For 15 crystals of three elements, we worked out the density and volume per atom. The method was PBEsol, and the program was GPAW. The table shows the values. Unlike the other columns, the mean atomic mass is not calculated. It is taken from the formula.

```
crystal	mean atomic mass (u)	density (g/cm³)	volume per atom (Å³)
NbBO4 (I4_1/amd)	27.95	5.28	8.80
CoAgO4 (Amm2)	38.47	6.13	10.42
B2SbN (P-4m2)	39.35	5.57	11.72
Fe2CoPt (P4/mmm)	91.43	12.66	11.99
ZnPtF6 (R-3)	46.81	6.30	12.33
TiCu6Mo (Pmm2)	65.64	8.73	12.48
CsMoO3 (cubic perovskite)	55.37	7.04	13.06
Ge2SnC3 (P3m1)	50.00	6.25	13.29
Na4TiO4 (P-1)	22.65	2.68	14.04
NbAl2Ru3 (P4/mmm)	75.01	8.87	14.04
NbReGe4 (C2/m)	94.94	10.42	15.14
Ag6AuPd (P4/mmm)	118.83	12.03	16.40
NaLi5S6 (Amm2)	20.84	1.99	17.42
CdZnS2 (R-3m)	60.48	5.69	17.64
InSb2P3 (P-6m2)	75.21	4.85	25.77
```

The density is highest for Fe2CoPt, at 12.66 g/cm³. It is lowest for NaLi5S6, at 1.99 g/cm³. Crystals with a higher density mostly have a higher mean atomic mass as well. This is a trend, not a strict rule. Compare ZnPtF6 with InSb2P3. The density is higher for ZnPtF6 (6.30 g/cm³) than for InSb2P3 (4.85 g/cm³). But the mean atomic mass of ZnPtF6 (46.81 u) is lower than that of InSb2P3 (75.21 u). Heavier atoms do not make InSb2P3 denser than ZnPtF6. Its atoms take up more room, with 25.77 Å³ per atom against 12.33 Å³. So its density is lower.